Here are 11 point defects in crystals that contain zinc, each with its defect formation energy and gap between filled and empty levels as calculated with PBEsol in Quantum ESPRESSO.

```
crystal     crystal structure                                                                                        defect  defect formation energy (eV)  gap between filled and empty levels (eV)
Mg2ZnO3                  C2/m  O vacancy (next to 3 Mg and 3 Zn), −1% biaxial strain in the (11-20) plane, cell of 23 atoms                         5.278                                      1.98
MgZnO2                  I-42d                         O vacancy, +0.75% biaxial strain in the (001) plane, cell of 31 atoms                         4.763                                      1.55
ScZnInO4                  R3m                   In-on-Sc antisite, +3% biaxial strain in the (0001) plane, cell of 28 atoms                         4.752                                      1.49
MgZnTe2                  P3m1                                                                  Mg vacancy, cell of 35 atoms                         3.382                                      0.00
MgZnSe2                  P3m1                                                             Zn interstitial, cell of 37 atoms                         2.016                                      0.04
MgZnSn2O6                  R3                                                           Sn-on-Zn antisite, cell of 40 atoms                         1.775                                      0.79
HgZnTe2                  P3m1                                                                  Hg vacancy, cell of 35 atoms                         1.110                                      0.00
ZnS                  wurtzite                                                             Li interstitial, cell of 37 atoms                         1.079                                      0.00
Zn6Te2SeS3               Pmm2                                                             Li interstitial, cell of 25 atoms                         0.476                                      0.00
Zn4TeSe2S               P-42m                                                            S-on-Se antisite, cell of 32 atoms                        -0.224                                      1.00
Zn2Al3GaO8                 Cm                                             Al-on-Zn antisite (site 2 of 2), cell of 28 atoms                        -1.850                                      0.00
```

Averaged over the 5 crystals that contain oxygen, the gap between filled and empty levels is 1.16 eV. For the others it is 0.17 eV. The gap between filled and empty levels mostly goes up with the defect formation energy. The tendency does not hold for the Mg vacancy in MgZnTe2 and the S-on-Se antisite in Zn4TeSe2S. With 3.382 eV, the Mg vacancy in MgZnTe2 has a higher defect formation energy than the S-on-Se antisite in Zn4TeSe2S (-0.224 eV), while its gap between filled and empty levels, 0.00 eV, is smaller than that of the S-on-Se antisite in Zn4TeSe2S (1.00 eV). We consider neutral defects only. Atoms removed or added are exchanged with the pure elements.